### Effective hole mass, minimum direct gap, mean nearest-neighbour distance and density of crystals of space group P2/m: calculated values

We calculated the effective hole mass, minimum direct gap, mean nearest-neighbour distance and density of 11 crystals of space group P2/m with optB88-vdW, running CP2K 2026.2, and the values are set out in the table below.

| crystal | hole mass (mₑ) | minimum direct gap (eV) | mean nearest-neighbour distance (Å) | density (g/cm³) |
|---|---|---|---|---|
| CaLuScTe2Se2 | 0.3 | 0.6 | 2.8057 | 5.5 |
| CaYScTe2Se2 | 0.3 | 0.6 | 2.8205 | 4.7 |
| ZnHgPb6Te8 | 0.4 | 0.4 | 2.9963 | 7.3 |
| CaScBiTe2Se2 | 0.4 | 1.0 | 2.8540 | 5.5 |
| ZnHgPb6S8 | 0.5 | 0.9 | 2.6902 | 6.8 |
| YScAl2N4 | 0.5 | 0.8 | 2.1566 | 4.7 |
| ZrHfTi2S8 | 0.6 | 0.3 | 2.4984 | 4.1 |
| Si3GeO8 | 1.4 | 3.5 | 1.8033 | 4.7 |
| Hf3GeO8 | 1.8 | 2.4 | 2.0116 | 8.6 |
| GeSn3O8 | 2.0 | 0.4 | 2.0218 | 6.4 |
| Ti3GeO8 | 2.1 | 1.5 | 1.9431 | 4.6 |

For the 4 crystals that contain germanium, the mean effective hole mass was 1.8 mₑ. For the rest of the table it was 0.4 mₑ. As a tendency, the effective hole mass decreased across the table as the mean nearest-neighbour distance increased. One exception was ZnHgPb6Te8: its mean nearest-neighbour distance was larger than that of CaLuScTe2Se2 (2.9963 Å against 2.8057 Å), yet its effective hole mass, 0.4 mₑ, was larger than the 0.3 mₑ of CaLuScTe2Se2.